# Crystals of two elements: volume per atom, bulk modulus and density

Calculated with optB88-vdW in SIESTA, the volume per atom, bulk modulus and density of 13 crystals of two elements are set out below.

| crystal | volume per atom (Å³) | bulk modulus (GPa) | density (g/cm³) |
|---|---|---|---|
| WP (WC type) | 14.9 | 230.3 | 11.95 |
| SrPb3 (Cu3Au type) | 32.4 | 35.8 | 9.09 |
| ScBi (rock salt) | 27.2 | 61.8 | 7.74 |
| HfTe2 (CdI2 type) | 31.3 | 32.9 | 7.67 |
| PbF2 (fluorite) | 17.9 | 77.0 | 7.59 |
| HfSe2 (CdI2 type) | 25.6 | 38.2 | 7.27 |
| NbP (I4_1md) | 16.2 | 183.6 | 6.33 |
| CdF2 (fluorite) | 13.6 | 97.8 | 6.14 |
| InAs (wurtzite) | 30.0 | 48.1 | 5.26 |
| InF3 (R-3c) | 13.9 | 54.0 | 5.15 |
| KSb2 (cubic Laves) | 33.8 | 32.2 | 4.62 |
| TeS3 (Im-3m) | 21.7 | 74.1 | 4.27 |
| Mg2Ge (antifluorite) | 22.1 | 51.0 | 3.04 |

Of the crystals listed, WP has the highest bulk modulus (230.3 GPa) and KSb2 the lowest bulk modulus (32.2 GPa). The volumes per atom and bulk moduli broadly run in opposite directions: crystals with a larger volume per atom mostly show a lower bulk modulus. One departure from the tendency involves PbF2 and InF3. Although PbF2 has the larger volume per atom of the two, at 17.9 Å³ against 13.9 Å³, its bulk modulus of 77.0 GPa is higher than the 54.0 GPa of InF3.